**Shear modulus and elastic constant C12 across crystals of space group P-43m, as calculated**

The table below lists the shear modulus and elastic constant C12 of 9 crystals of space group P-43m, all calculated with PBEsol in VASP.

| crystal | shear modulus (GPa) | C12 (GPa) |
|---|---|---|
| TaCu3S4 | 27 | 15.8 |
| Na2Cd3Te4 | 8 | 23.9 |
| Na2Cd3Se4 | 11 | 28.6 |
| MgZn3Te4 | 19 | 36.9 |
| Al3GaSb4 | 29 | 39.9 |
| Be3CdTe4 | 28 | 40.9 |
| In4SbP3 | 27 | 46.3 |
| GaIn3N4 | 62 | 121.1 |
| Ti4PdPt3Si4 | 71 | 143.4 |

Crystals with a higher elastic constant C12 tend to have a higher shear modulus as well. The rule does not hold for every pair. Na2Cd3Se4 has a higher elastic constant C12 than TaCu3S4 (28.6 GPa against 15.8 GPa), yet a lower shear modulus (11 GPa against 27 GPa). Comparing In4SbP3 with Al3GaSb4 gives one more exception. The higher elastic constant C12 belongs to In4SbP3, at 46.3 GPa against 39.9 GPa, but its shear modulus of 27 GPa is still lower than the 29 GPa of Al3GaSb4. Of all the crystals listed, Ti4PdPt3Si4 has the highest elastic constant C12 (143.4 GPa) and TaCu3S4 the lowest elastic constant C12 (15.8 GPa).